The following table gives the electron affinity and minimum direct gap for 10 films with (001) faces. The values are results of HSE06@PBE calculations run in GPAW 26.7.0. Structural relaxation had been performed separately, with PBEsol, before the values reported here were computed.

| crystal | crystal structure | film | electron affinity (eV) | minimum direct gap (eV) |
|---|---|---|---|---|
| KI(001) | rock salt | 10.5 Å | 1.420 | 4.9 |
| NaCl(001) | rock salt | 5.6 Å | 1.468 | 6.4 |
| Na2S(001) | Pnma | 12.5 Å | 1.773 | 2.9 |
| NaBr(001) | rock salt | 11.8 Å | 1.834 | 5.4 |
| Ba2PbO4(001) | I4/mmm | 6.6 Å | 2.060 | 3.3 |
| LiGaO2(001) | P4_12_12 | 9.6 Å | 3.317 | 4.4 |
| PbS(001) | rock salt | 14.8 Å | 3.352 | 1.1 |
| PdPtSe4(001) | P2_1/c | 5.9 Å | 4.134 | 1.7 |
| MgTa2O6(001) | P4_2/mnm | 4.6 Å | 5.051 | 3.7 |
| Na2CdSnS4(001) | I-42m | 13.1 Å | 5.280 | 1.6 |

Among the entries, NaCl(001) has the largest minimum direct gap, at 6.4 eV, and PbS(001) has the smallest minimum direct gap, at 1.1 eV. In general, the electron affinity is smaller where the minimum direct gap is larger. A counterexample is provided by LiGaO2(001) and Na2S(001). The former has the larger minimum direct gap, 4.4 eV as opposed to 2.9 eV, but the larger electron affinity, 3.317 eV as opposed to 1.773 eV. A comparison of group means shows that the 3 crystals that contain sulfur average 1.9 eV in minimum direct gap, and the others 4.3 eV.